The table below lists the volume per atom and band gap of 8 crystals of space group Pmmn, all calculated with PBEsol in VASP. As a rule, PBEsol underestimates band gaps compared with measurement.

```
crystal    volume per atom (Å³)  band gap (eV)
YInN2                      13.4            1.5
HfNb3Si4                   15.9            0.0
TiAl2N3                     8.7            0.0
HfGeO4                     10.4            1.2
Cu3Bi                      15.7            0.0
CoSi                       10.9            0.0
LiMnO2                      9.0            1.0
Mg2Hg2OF6                  12.8            1.9
```

Splitting the table helps: the 3 crystals that contain oxygen average 1.4 eV in band gap, while the others average 0.3 eV. For this set, the band gap and the volume per atom appear to be unrelated.